The table below lists the electron affinity and minimum direct gap of 10 films with (110) faces, as calculated with HSE06@PBE in GPAW. The structures used here had previously been relaxed with PBEsol.

```
crystal        crystal structure    film  electron affinity (eV)  minimum direct gap (eV)
NaCl(110)              rock salt   4.0 Å                    1.76                     5.77
Cs2RbI3(110)              I4/mmm  15.1 Å                    1.31                     4.84
NaBr(110)              rock salt  16.7 Å                    2.00                     4.82
NaAgCl2(110)              P4/mmm   5.5 Å                    3.20                     4.36
Ba2YNbO6(110)              Fm-3m  11.9 Å                    2.43                     3.96
Ga3AsP2(110)              Cmc2_1   7.6 Å                    3.46                     2.65
BaO(110)               rock salt   5.9 Å                    1.36                     2.30
AlP(110)             zinc blende   9.7 Å                    4.51                     2.02
Pb2SeS(110)               P4/mmm  12.0 Å                    3.27                     1.36
GaSb(110)            zinc blende  13.0 Å                    3.78                     1.29
```

The electron affinity and the minimum direct gap generally moved in opposite directions: a larger electron affinity mostly went with a smaller minimum direct gap. Compared with BaO(110), NaAgCl2(110) had a larger electron affinity, 3.20 eV against 1.36 eV, and yet a larger minimum direct gap, 4.36 eV against 2.30 eV, contrary to the tendency. Of the crystals in the table, AlP(110) had the largest electron affinity, at 4.51 eV, and Cs2RbI3(110) the smallest, at 1.31 eV.